The table below lists lattice parameter a and density for 7 crystals of space group R3m. These are calculated values, obtained with HSEsol using the unnamed plane-wave code. The mean atomic mass in the table is not a calculated result. It follows directly from the formula.

```
crystal	a (Å)	density (g/cm³)	mean atomic mass (u)
B5As2PN2	3.04	4.41	26.29
Al5As2PN2	3.59	3.42	34.37
Ga5As2PN2	3.63	5.43	55.74
In5As2PN2	3.91	6.01	78.29
BaNiCu2	4.20	6.66	80.78
BaZn2Ni	4.30	6.12	81.70
BaNiIr2	4.28	11.10	145.12
```

In most cases, a crystal whose mean atomic mass is higher also has a density that is higher. The trend does not hold everywhere. Al5As2PN2 has a higher mean atomic mass than B5As2PN2 (34.37 u vs. 26.29 u), and still its density (3.42 g/cm³) is lower than that of B5As2PN2 (4.41 g/cm³). Heavier atoms do not make Al5As2PN2 denser here, because they take up more room than those of B5As2PN2: 16.671 Å³ per atom against 9.892 Å³. Density is mean atomic mass over volume per atom, and in this case the larger volume wins out. If you take only the 3 crystals that contain nickel, their mean density is 7.96 g/cm³. For the others it is 4.82 g/cm³. Going down the group in the series B5As2PN2 4.41 g/cm³, Al5As2PN2 3.42 g/cm³, Ga5As2PN2 5.43 g/cm³, In5As2PN2 6.01 g/cm³, the density does not change in one direction throughout. Looking at the density, the range runs from 3.42 g/cm³ for Al5As2PN2 up to 11.10 g/cm³ for BaNiIr2.